# Table of bulk modulus, elastic constant C33 and volume per atom for crystals that contain cadmium

The table lists the bulk modulus, elastic constant C33 and volume per atom of 12 crystals that contain cadmium, calculated with Stillinger-Weber in LAMMPS.

```json
[
  {"crystal": "Zn5CdTeS5", "structure": "P3m1", "bulk modulus (GPa)": 98.48, "C33 (GPa)": 122.0, "volume per atom (Å³)": 22.030},
  {"crystal": "Zn2Cd3HgS6", "structure": "P3m1", "bulk modulus (GPa)": 75.74, "C33 (GPa)": 132.4, "volume per atom (Å³)": 23.047},
  {"crystal": "ZnCd6S7", "structure": "I-4m2", "bulk modulus (GPa)": 64.27, "C33 (GPa)": 106.6, "volume per atom (Å³)": 24.024},
  {"crystal": "Cd4Hg2Se5S", "structure": "P3m1", "bulk modulus (GPa)": 54.15, "C33 (GPa)": 97.4, "volume per atom (Å³)": 27.341},
  {"crystal": "Zn4CdS5", "structure": "R3m", "bulk modulus (GPa)": 79.47, "C33 (GPa)": 126.6, "volume per atom (Å³)": 20.725},
  {"crystal": "Cd2Hg6Te6SeS", "structure": "R3m", "bulk modulus (GPa)": 45.83, "C33 (GPa)": 72.8, "volume per atom (Å³)": 31.820},
  {"crystal": "ZnCd3Te3Se", "structure": "R3m", "bulk modulus (GPa)": 47.83, "C33 (GPa)": 79.6, "volume per atom (Å³)": 30.878},
  {"crystal": "Cd5HgSeS5", "structure": "P3m1", "bulk modulus (GPa)": 60.89, "C33 (GPa)": 116.5, "volume per atom (Å³)": 25.341},
  {"crystal": "Zn5CdS6", "structure": "P3m1", "bulk modulus (GPa)": 78.25, "C33 (GPa)": 124.8, "volume per atom (Å³)": 20.564},
  {"crystal": "ZnCdTe2", "structure": "I-42d", "bulk modulus (GPa)": 47.84, "C33 (GPa)": 71.0, "volume per atom (Å³)": 31.064},
  {"crystal": "Cd4HgSe4S", "structure": "R3m", "bulk modulus (GPa)": 54.63, "C33 (GPa)": 100.9, "volume per atom (Å³)": 27.184},
  {"crystal": "CdHg4Te4Se", "structure": "R3m", "bulk modulus (GPa)": 43.99, "C33 (GPa)": 69.7, "volume per atom (Å³)": 32.589}
]
```

The bulk modulus ranges from 43.99 GPa for CdHg4Te4Se to 98.48 GPa for Zn5CdTeS5. The bulk modulus and the volume per atom tend to move in opposite directions: a higher bulk modulus usually comes with a smaller volume per atom. The tendency does not hold for Zn5CdTeS5 and Zn5CdS6. Although Zn5CdTeS5 has a higher bulk modulus (98.48 GPa against 78.25 GPa), its volume per atom of 22.030 Å³ is larger than the 20.564 Å³ of Zn5CdS6. Averaged over the 6 crystals that contain selenium, the bulk modulus is 51.22 GPa. For the rest it is 74.01 GPa.